Using RPBE in VASP, we calculated the band gaps of 9 crystals of space group P3m1, which the table below summarizes. All structures used here were relaxed beforehand with PBEsol. Mean atomic masses are obtained from the formula and are not results of the calculations.

| crystal | mean atomic mass (u) | band gap (eV) |
|---|---|---|
| AlGa2N3 | 34.7 | 2.4 |
| YAlIn2N4 | 50.2 | 0.9 |
| InAlN2 | 42.5 | 0.7 |
| GaBP2 | 35.6 | 0.4 |
| CaInAs | 76.6 | 0.2 |
| Zr2HfTaFe8 | 82.4 | 0.0 |
| VSiC2 | 25.8 | 0.0 |
| NbSiC2 | 36.3 | 0.0 |
| TaSiC2 | 58.3 | 0.0 |

Separating the 3 crystals that contain aluminium from the rest gives a mean band gap of 1.3 eV for this group and 0.1 eV for the remainder. Across these crystals, the band gap does not follow the mean atomic mass in any clear way.